Here 20 crystals of two elements appear with their density, shear modulus and Poisson's ratio, each computed with PBEsol using the unnamed plane-wave code.

```
crystal              density (g/cm³)  shear modulus (GPa)  Poisson's ratio
LaIn (CsCl type)                7.13                 22.0           0.3211
ThBi2 (P4/nmm)                 11.62                 29.7           0.3184
LaIn3 (Cu3Au type)              7.71                 33.0           0.2630
Th2Cu (I4/mcm)                 11.98                 33.7           0.3201
PtSb (NiAs type)               12.76                 35.2           0.3848
Ge7Sn (Cm)                      5.37                 40.9           0.2307
NiSe2 (Pa-3)                    7.26                 49.0           0.3061
VCu2 (Immm)                     8.35                 49.9           0.3773
Nb2Ru (I4/mmm)                  9.81                 60.5           0.3800
ScS (NiAs type)                 3.68                 68.3           0.2406
Ni3Pd (P6_3/mmc)               10.16                 69.9           0.3547
Mg2C (antifluorite)             2.52                 82.7           0.1614
Nb2Mo3 (C2/m)                   9.78                 97.3           0.3225
Mn2P (I4/mcm)                   7.41                102.0           0.3304
HfSi2 (Cmcm)                    8.19                102.3           0.2047
Al3Mo4 (P6/mmm)                 7.52                104.2           0.2834
GaN (wurtzite)                  6.11                107.2           0.2612
Al2Ru (Fddd)                    6.26                109.9           0.2459
TaCo3 (Cu3Au type)             12.85                151.4           0.2664
SiC5 (P-3m1)                    3.40                298.8           0.1435
```

Crystals with a higher density mostly have a higher Poisson's ratio as well. TaCo3 and VCu2 go against this tendency: TaCo3 has the higher density (12.85 g/cm³ against 8.35 g/cm³), yet its Poisson's ratio is lower (0.2664 against 0.3773). Nearly equal densities, 8.35 g/cm³ for VCu2 and 8.19 g/cm³ for HfSi2, come with Poisson's ratios that differ clearly, 0.3773 and 0.2047. Mg2C shows the lowest density, 2.52 g/cm³, and TaCo3 the highest, 12.85 g/cm³.